This table covers 9 crystals that contain hafnium. Their Debye temperature, density and elastic constant C12 were obtained from calculations with MACE-MPA-0+D3(BJ) in MACE 0.3.16.

| crystal | elastic Debye temperature (K) | density (g/cm³) | C12 (GPa) |
|---|---|---|---|
| MgHfO3 (R32) | 482.40 | 7.233 | 115.49 |
| Hf3TiO8 (P-43m) | 310.07 | 9.193 | 140.38 |
| Hf3SiO8 (P-43m) | 490.38 | 9.177 | 163.10 |
| Hf2AlPt2Sb (I-42d) | 273.94 | 12.216 | 131.13 |
| HfZnCdGeO6 (R3) | 502.05 | 7.794 | 151.25 |
| Hf3SnO8 (P-43m) | 328.59 | 9.758 | 149.36 |
| Hf5SiN8 (R-3m) | 432.85 | 10.082 | 180.38 |
| HfSi5N8 (R-3m) | 977.32 | 5.608 | 138.99 |
| Hf3Si3N8 (R3) | 486.42 | 7.669 | 111.31 |

The Debye temperature is highest for HfSi5N8, with 977.32 K, and lowest for Hf2AlPt2Sb, with 273.94 K. Crystals with a higher Debye temperature generally have a lower density. Take Hf3SiO8 and MgHfO3. The Debye temperature of Hf3SiO8 is higher, 490.38 K against 482.40 K, but its density, 9.177 g/cm³, is higher than that of MgHfO3, 7.233 g/cm³. Averaged over the 3 crystals that contain nitrogen, the Debye temperature is 632.20 K, compared with 397.90 K for the remaining entries.